# Computed density and volume per atom of selected elemental crystals

Calculated values of density and volume per atom for 10 elemental crystals follow. Method: HF. Program: VASP 6.6.1.

| crystal | density (g/cm³) | volume per atom (Å³) |
|---|---|---|
| Pb (diamond) | 8.14 | 42.2 |
| Al (Cmmm) | 1.35 | 33.1 |
| Bi (bcc) | 10.62 | 32.7 |
| Mg (hcp) | 1.69 | 23.8 |
| Si (diamond) | 2.25 | 20.7 |
| Nb (fcc) | 7.97 | 19.4 |
| Nb (bcc) | 8.47 | 18.2 |
| Pd (bcc) | 11.01 | 16.1 |
| Si (P6/mmm) | 2.96 | 15.8 |
| B (Pm-3m) | 2.61 | 6.9 |

Pb has the largest volume per atom in the table (42.2 Å³), and B has the smallest volume per atom (6.9 Å³). Across these crystals, the density does not follow the volume per atom in any clear way. Density in g/cm³ is 1.6605 times the mean atomic mass in u divided by the volume per atom in Å³. Although Al and Bi are close in volume per atom (33.1 Å³ and 32.7 Å³), the density of Al is 1.35 g/cm³ and that of Bi is 10.62 g/cm³.